Computed band gap and surface energy for films that contain oxygen

Using SIESTA at the vdW-DF-cx level, I obtained the band gap and surface energy of 12 films that contain oxygen, as listed below.

\begin{tabular}{lrrrr}
\hline
crystal & crystal structure & film & band gap (eV) & surface energy (J/m²) \\
\hline
TiSiO4(010) & Cmmm & 6.3 Å & 1.436 & 1.183 \\
ZnWO4(010) & P2/c & 11.6 Å & 3.001 & 0.656 \\
TiNbO4(100) & Cmmm & 13.2 Å & 0.000 & 0.962 \\
InGaZnO4(11-20) & R3m & 4.9 Å & 1.021 & 1.436 \\
Al2CuAgO4(11-20) & P-6m2 & 4.4 Å & 1.010 & 1.882 \\
CrO2(100) & P4\_2/mnm & 8.8 Å & 0.000 & 1.441 \\
TiO2(100) & C2/m & 11.8 Å & 2.751 & 0.937 \\
InCuO2(11-20) & R3m & 5.2 Å & 0.000 & 1.037 \\
TiIrO4(100) & Cmmm & 6.4 Å & 0.000 & 1.510 \\
HfO2(100) & P4\_2/nmc & 5.3 Å & 2.659 & 2.163 \\
SnO2(001) & rutile & 4.8 Å & 0.213 & 2.195 \\
ZrO2(010) & P2\_1/c & 5.2 Å & 2.386 & 2.676 \\
\hline
\end{tabular}

I looked for a connection between the surface energy and the band gap but see none that is clear. Split into two groups, the table gives a mean surface energy of 1.148 J/m² for the 4 crystals that contain titanium and 1.686 J/m² for all others.